**Lattice parameter c and mean nearest-neighbour distance of crystals of space group C222_1 that contain oxygen**

This data set lists the lattice parameter c and mean nearest-neighbour distance of 8 crystals of space group C222_1 that contain oxygen, all calculated with MACE-MPA-0 in MACE.

\begin{tabular}{lrr}
\hline
crystal & c (Å) & mean nearest-neighbour distance (Å) \\
\hline
SnO2 & 9.6901 & 1.95 \\
GeO2 & 8.8577 & 1.75 \\
SiO2 & 8.4037 & 1.62 \\
SnSiO4 & 7.6057 & 1.69 \\
Lu3TaO7 & 7.3274 & 2.08 \\
LuSc2TaO7 & 7.3023 & 2.04 \\
Na2CdSiO4 & 7.1021 & 1.89 \\
CO2 & 6.9299 & 1.40 \\
\hline
\end{tabular}

Of all crystals in the table, SnO2 has the largest lattice parameter c (9.6901 Å) and CO2 the smallest (6.9299 Å). In this table, the lattice parameter c and the mean nearest-neighbour distance show no clear relation to each other.